### Table of distance to the site's neighbours and change in volume per atom for point defects in crystals that contain gallium

This table gives the distance to the site's neighbours and change in volume per atom of 9 point defects in crystals that contain gallium. All values were calculated with PBEsol using Quantum ESPRESSO.

| crystal | crystal structure | defect | mean distance to neighbours (Å) | change in volume (%) |
|---|---|---|---|---|
| Al2GaIn3N6 | P3m1 | C-doped, cell of 36 atoms | 2.0668 | 0.51 |
| AlGaInSb3 | P3m1 | Zn-doped, cell of 24 atoms | 2.6153 | -1.06 |
| Al3GaO6 | R3 | Si-doped, cell of 40 atoms | 1.8237 | 1.10 |
| GaIn7N8 | P3m1 | 14.3% Pb | 2.2696 | 2.82 |
| AlGa4N5 | I-4 | C-doped, cell of 30 atoms | 1.9569 | 0.81 |
| Ga4As3N | P-43m | Se-doped, cell of 32 atoms | 2.5236 | 0.47 |
| GaInSb2 | P3m1 | 25% Te | 2.7576 | 2.83 |
| Al2GaP3 | C222 | Ge-doped, cell of 24 atoms | 2.3859 | 0.09 |
| GaIn2P3 | P3m1 | 16.7% Ge | 2.6475 | 1.82 |

- GaInSb2 with 25% Te has the largest distance to the site's neighbours in the table, at 2.7576 Å, while the smallest distance to the site's neighbours, 1.8237 Å, belongs to Si-doped Al3GaO6.
- The distance to the site's neighbours and the change in volume per atom do not appear to be related in any clear way here.
- The 5 crystals that contain aluminium have a mean distance to the site's neighbours of 2.1697 Å, compared with 2.5496 Å for the others.
- Zn-doped AlGaInSb3 and GaIn2P3 with 16.7% Ge have nearly the same distance to the site's neighbours (2.6153 Å and 2.6475 Å), but clearly different changes in volume per atom (-1.06 % and 1.82 %).